### A look at lattice parameter b, formation energy, lattice parameter c and volume per atom in crystals of space group Ccce that contain tin

Using MACE 0.3.16 and MACE-MPA-0, we calculated the lattice parameter b, formation energy, lattice parameter c and volume per atom for 6 crystals of space group Ccce that contain tin, and the table shows the results.

```
crystal  b (Å)  formation energy (eV/atom)   c (Å)  volume per atom (Å³)
Ag4Sn    14.60                      0.1008  4.9962                 21.17
CuSn4    12.03                      0.0253  6.3453                 24.65
PtSn4    11.73                     −0.2943  6.4296                 24.52
PdSn4    11.74                     −0.2431  6.4232                 24.62
AuSn4    12.08                     −0.0760  6.5251                 26.20
NiSn4    11.79                     −0.1061  6.2597                 23.30
```

The formation energy generally follows the lattice parameter b. Crystals with a larger lattice parameter b mostly show a higher formation energy, even if not all of them do. Not every crystal fits. AuSn4 has a lattice parameter b of 12.08 Å and CuSn4 one of 12.03 Å, so the lattice parameter b of AuSn4 is larger. Yet the formation energy of AuSn4 is lower: −0.0760 eV/atom against 0.0253 eV/atom. With 11.73 Å and 11.79 Å, PtSn4 and NiSn4 are almost twins in lattice parameter b. Their formation energy is another matter: −0.2943 eV/atom for PtSn4, −0.1061 eV/atom for NiSn4. No crystal in the table exceeds the lattice parameter b of Ag4Sn, at 14.60 Å, and none falls below that of PtSn4, at 11.73 Å.